Computed electronic permittivity and band gap for crystals that contain chlorine

We calculated the electronic permittivity and band gap of 12 crystals that contain chlorine with PBEsol in VASP 6.6.1. The table collects the results. Structural relaxation was carried out beforehand with PBE. The column of mean atomic mass comes from the formula, not from the calculations.

| crystal | structure | electronic relative permittivity | mean atomic mass (u) | band gap (eV) |
|---|---|---|---|---|
| K2NaCl3 | P-3m1 | 2.4 | 34.59 | 4.813 |
| Cs2BrCl | R-3m | 2.5 | 95.29 | 4.311 |
| SrPbCl4 | R-3m | 3.8 | 72.77 | 4.006 |
| Rb2BrCl | P4/mmm | 2.8 | 71.57 | 3.916 |
| Cs2ZrCl6 | Fm-3m | 2.8 | 63.30 | 3.651 |
| Rb2ZrCl6 | Fm-3m | 2.8 | 52.76 | 3.577 |
| PbCl2 | rutile | 4.1 | 92.70 | 2.986 |
| CsKTeCl6 | F-43m | 3.2 | 56.92 | 2.621 |
| TlCl | rock salt | 4.2 | 119.91 | 2.414 |
| Rb2SnBr3Cl3 | Fmm2 | 3.0 | 70.63 | 1.622 |
| Cs2AgSbCl6 | Fm-3m | 4.5 | 70.81 | 1.280 |
| Cs2AgAsCl6 | Fm-3m | 4.9 | 66.13 | 1.203 |

Crystals with a larger band gap tend to have a lower electronic permittivity. Compared with Rb2ZrCl6, SrPbCl4 has the larger band gap (4.006 eV against 3.577 eV), yet its electronic permittivity is higher, at 3.8 against 2.8. The same holds for PbCl2 and Rb2SnBr3Cl3: although the band gap of PbCl2 (2.986 eV) is larger than that of Rb2SnBr3Cl3 (1.622 eV), the electronic permittivity of PbCl2 (4.1) is higher than that of Rb2SnBr3Cl3 (3.0). Averaged over the 3 crystals that contain bromine, the electronic permittivity is 2.8. The remaining crystals average 3.6. Among these crystals, Cs2AgAsCl6 has the highest electronic permittivity, at 4.9, and K2NaCl3 the lowest electronic permittivity, at 2.4. Band gaps calculated with PBEsol are usually smaller than measured ones.